Computed ionisation energy, electron affinity and band gap for single layers

We calculated the ionisation energy, electron affinity and band gap of 7 single layers with PBEsol0, running the calculations in the unnamed plane-wave code. The table gathers the results. The structures used here were relaxed beforehand with PBE, another method.

| crystal | ionisation energy (eV) | electron affinity (eV) | band gap (eV) |
|---|---|---|---|
| BSb | 5.087 | 4.0 | 1.092 |
| BP | 5.801 | 3.9 | 1.943 |
| BAs | 5.602 | 3.8 | 1.766 |
| HfTiGe2Te8 | 5.435 | 3.7 | 1.740 |
| HfTiSi2Te8 | 5.437 | 3.6 | 1.821 |
| Ga4SeS5 | 6.862 | 3.1 | 3.722 |
| BN | 7.079 | 0.6 | 6.431 |

There is a tendency here, though not a strict law. A larger band gap generally goes with a higher ionisation energy. HfTiSi2Te8 and BAs run against this tendency. HfTiSi2Te8 has the larger band gap of the two (1.821 eV and 1.766 eV), while its ionisation energy is lower (5.437 eV and 5.602 eV). Scanning the band gap column, you will find the largest value for BN, at 6.431 eV, and the smallest for BSb, at 1.092 eV.